The calculations used HSE06 in the unnamed code and cover 8 crystals that contain nitrogen. For each, the table gives the mean nearest-neighbour distance, minimum optical phonon frequency and minimum direct gap.

```
crystal           mean nearest-neighbour distance (Å)  min. optical phonon at Γ (cm⁻¹)  minimum direct gap (eV)
B2AsN (P-4m2)                                    1.77                           333.42                     0.65
In3BN4 (P-43m)                                   1.83                           128.23                     1.40
Y2C3N6 (C2/m)                                    1.42                           109.69                     3.80
HfZnN2 (P3m1)                                    2.03                            92.72                     3.68
ZrCdN2 (P3m1)                                    2.19                            76.65                     2.41
Al2In2P3N (Pmm2)                                 2.21                            71.17                     0.91
HfCdN2 (P3m1)                                    2.18                            66.65                     2.20
Au3N (ReO3 type)                                 2.14                            33.06                     1.75
```

The highest minimum optical phonon frequency in the table belongs to B2AsN, at 333.42 cm⁻¹, and the lowest minimum optical phonon frequency to Au3N, at 33.06 cm⁻¹. A higher minimum optical phonon frequency generally goes with a smaller mean nearest-neighbour distance, although not in every case. The tendency does not hold for ZrCdN2 and Au3N. Although ZrCdN2 has a higher minimum optical phonon frequency, 76.65 cm⁻¹ compared with 33.06 cm⁻¹, its mean nearest-neighbour distance of 2.19 Å is larger than the 2.14 Å of Au3N.